Formation energy, mean nearest-neighbour distance and effective hole mass for a set of crystals of space group P3m1

Here are calculated values for 9 crystals of space group P3m1, covering formation energy, mean nearest-neighbour distance and effective hole mass, obtained with r2SCAN+rVV10 using VASP.

| crystal | formation energy (eV/atom) | mean nearest-neighbour distance (Å) | hole mass (mₑ) |
|---|---|---|---|
| PTeI | -0.060 | 2.7896 | 0.4 |
| SnAsBr | -0.327 | 2.7637 | 0.3 |
| ScGe2SbSe5 | -0.680 | 2.7319 | 0.8 |
| ScGe2SbS5 | -0.789 | 2.6172 | 1.2 |
| W2Te2SeS | -0.375 | 2.5657 | 0.9 |
| HfTiS4 | -1.709 | 2.4825 | 0.7 |
| MgHfGe2O5 | -2.158 | 2.0085 | 4.3 |
| Ga2InBN4 | -0.178 | 1.8104 | 0.7 |
| AlGa2BN4 | -0.665 | 1.7704 | 0.8 |

There is a general tendency for the effective hole mass to be smaller where the formation energy is higher, with some exceptions. The trend breaks for W2Te2SeS relative to HfTiS4, where a higher formation energy (-0.375 eV/atom rather than -1.709 eV/atom) comes with an effective hole mass that is larger, namely 0.9 mₑ rather than 0.7 mₑ. The formation energy is highest for PTeI, at -0.060 eV/atom, and lowest for MgHfGe2O5, at -2.158 eV/atom. For the 3 crystals that contain germanium, the mean formation energy is -1.209 eV/atom. The rest of the table averages -0.552 eV/atom.